# Young's modulus and lattice parameter a of crystals of the CsCl type

Below are 9 crystals of the CsCl type. For each one the table gives the Young's modulus and lattice parameter a, as calculated with PET-OMat-S in UPET.

| crystal | Young's modulus (GPa) | a (Å) |
|---|---|---|
| VMn | 295 | 2.87 |
| MnW | 127 | 3.00 |
| FeSn | 111 | 3.14 |
| BeNi | 226 | 2.60 |
| MnZn | 82 | 3.01 |
| LaIn | 40 | 3.96 |
| LuRu | 119 | 3.33 |
| LaMg | 39 | 3.97 |
| InRh | 95 | 3.24 |

Of all entries, VMn has the highest Young's modulus at 295 GPa, and LaMg has the lowest Young's modulus at 39 GPa. Crystals with a higher Young's modulus tend to have a smaller lattice parameter a, though there are exceptions. Counterexample: LuRu, Young's modulus 119 GPa, lattice parameter a 3.33 Å, against MnZn, Young's modulus 82 GPa, lattice parameter a 3.01 Å. The Young's modulus is higher for LuRu, the lattice parameter a larger.